For 10 films that contain phosphorus the ionisation energy, minimum direct gap, electron affinity and surface energy were computed with PBE, using GPAW, and the results are listed below.

```json
[
  {"crystal": "In3SbAsP(100)", "crystal structure": "Imm2", "film": "11.1 Å", "ionisation energy (eV)": 4.66, "minimum direct gap (eV)": 0.432, "electron affinity (eV)": 4.22, "surface energy (J/m²)": 0.433},
  {"crystal": "CoP2(010)", "crystal structure": "P2_1/c", "film": "5.5 Å", "ionisation energy (eV)": 5.19, "minimum direct gap (eV)": 0.562, "electron affinity (eV)": 4.82, "surface energy (J/m²)": 1.499},
  {"crystal": "In5SbAs2P2(100)", "crystal structure": "Imm2", "film": "6.6 Å", "ionisation energy (eV)": 4.98, "minimum direct gap (eV)": 0.781, "electron affinity (eV)": 4.39, "surface energy (J/m²)": 0.497},
  {"crystal": "AlIn2AsP2(100)", "crystal structure": "Imm2", "film": "6.2 Å", "ionisation energy (eV)": 5.34, "minimum direct gap (eV)": 0.976, "electron affinity (eV)": 4.64, "surface energy (J/m²)": 0.669},
  {"crystal": "BaCd2P2(11-20)", "crystal structure": "P-3m1", "film": "4.5 Å", "ionisation energy (eV)": 3.99, "minimum direct gap (eV)": 1.065, "electron affinity (eV)": 2.92, "surface energy (J/m²)": 0.534},
  {"crystal": "Al2AsP(010)", "crystal structure": "Cm", "film": "11.9 Å", "ionisation energy (eV)": 5.51, "minimum direct gap (eV)": 1.518, "electron affinity (eV)": 4.37, "surface energy (J/m²)": 0.797},
  {"crystal": "Al3AsP2(010)", "crystal structure": "Imm2", "film": "11.7 Å", "ionisation energy (eV)": 5.48, "minimum direct gap (eV)": 1.659, "electron affinity (eV)": 4.40, "surface energy (J/m²)": 0.888},
  {"crystal": "Al3SbAsP(11-20)", "crystal structure": "P3m1", "film": "4.1 Å", "ionisation energy (eV)": 5.56, "minimum direct gap (eV)": 1.960, "electron affinity (eV)": 3.69, "surface energy (J/m²)": 0.493},
  {"crystal": "Li3PSe2S2(110)", "crystal structure": "Fmm2", "film": "5.8 Å", "ionisation energy (eV)": 5.45, "minimum direct gap (eV)": 2.276, "electron affinity (eV)": 3.18, "surface energy (J/m²)": 0.264},
  {"crystal": "Hg2PBr(11-20)", "crystal structure": "R3m", "film": "4.3 Å", "ionisation energy (eV)": 5.81, "minimum direct gap (eV)": 2.396, "electron affinity (eV)": 3.84, "surface energy (J/m²)": 0.026}
]
```

- The surface energy is highest for CoP2(010), with 1.499 J/m², and lowest for Hg2PBr(11-20), with 0.026 J/m².
- The electron affinity and the surface energy broadly move together here. A larger electron affinity usually means a higher surface energy, though not in every case.
- In3SbAsP(100) and BaCd2P2(11-20) are a case where the trend breaks. Although In3SbAsP(100) has the larger electron affinity, at 4.22 eV versus 2.92 eV, its surface energy is lower, at 0.433 J/m² versus 0.534 J/m².